# Calculated density and mean nearest-neighbour distance of crystals that contain carbon

This report covers 8 crystals that contain carbon. Their density and mean nearest-neighbour distance were obtained from OFR2 calculations carried out in VASP and are given in the following table. The mean atomic mass listed in the table is not a result of the calculations but follows directly from the chemical formula.

<table>
<tr><th>crystal</th><th>structure</th><th>density (g/cm³)</th><th>mean atomic mass (u)</th><th>mean nearest-neighbour distance (Å)</th></tr>
<tr><td>Hf2InC</td><td>P6_3/mmc</td><td>11.611</td><td>120.95</td><td>2.4711</td></tr>
<tr><td>Mo2C</td><td>CdI2 type</td><td>9.097</td><td>67.97</td><td>2.1112</td></tr>
<tr><td>Nb4CN3</td><td>Fmm2</td><td>8.104</td><td>53.21</td><td>2.2204</td></tr>
<tr><td>Nb4C3N</td><td>Fmm2</td><td>7.752</td><td>52.71</td><td>2.2457</td></tr>
<tr><td>V2C</td><td>CdI2 type</td><td>5.899</td><td>37.96</td><td>2.0178</td></tr>
<tr><td>Ti2Cr2C3</td><td>C2/m</td><td>5.400</td><td>33.68</td><td>1.9901</td></tr>
<tr><td>Sc2C3N6</td><td>C2/m</td><td>2.931</td><td>19.09</td><td>1.4057</td></tr>
<tr><td>MgCN2</td><td>R-3m</td><td>2.486</td><td>16.08</td><td>1.4740</td></tr>
</table>

The table shows a tendency for density and mean nearest-neighbour distance to increase together, though not without exceptions. Mo2C and Nb4C3N form an exception: the higher density belongs to Mo2C (9.097 g/cm³, compared with 7.752 g/cm³), whereas its mean nearest-neighbour distance (2.1112 Å) is smaller than that of Nb4C3N (2.2457 Å). The values of mean nearest-neighbour distance are bounded by those of Hf2InC and Sc2C3N6, at 2.4711 Å and 1.4057 Å respectively.